Crystals that contain oxygen: minimum direct gaps

For 10 crystals that contain oxygen, we collect here the minimum direct gaps as obtained from HSE06 calculations carried out in the unnamed code. Structural relaxation had been carried out beforehand with PBEsol, and these structures were used without change. Note that the mean atomic mass is determined by the composition, not by the calculations.

```
crystal         structure  minimum direct gap (eV)  mean atomic mass (u)
BaO2               I4/mmm                     3.82                  56.4
LuYO2F2               R3m                     6.86                  55.6
W3MoO12              Pmm2                     1.47                  52.5
HfTiO4             P2_1/m                     5.35                  48.4
Sr3TaIn3Si2O14       P321                     4.74                  46.5
Zr3TiO8              P2/m                     4.07                  37.5
MgGeO3                R-3                     5.92                  29.0
Mg2ZrTiO6           Fm-3m                     2.52                  28.4
Na2O                Pn-3m                     1.81                  20.7
TiC2O6               C222                     4.51                  18.7
```

Knowing the mean atomic mass of a crystal in this set says little about its minimum direct gap. With mean atomic masses of 56.4 u and 55.6 u, BaO2 and LuYO2F2 are almost alike in this respect, but their minimum direct gaps, 3.82 eV and 6.86 eV, are clearly apart. Among these crystals, LuYO2F2 has the largest minimum direct gap, at 6.86 eV, while W3MoO12 has the smallest, at 1.47 eV.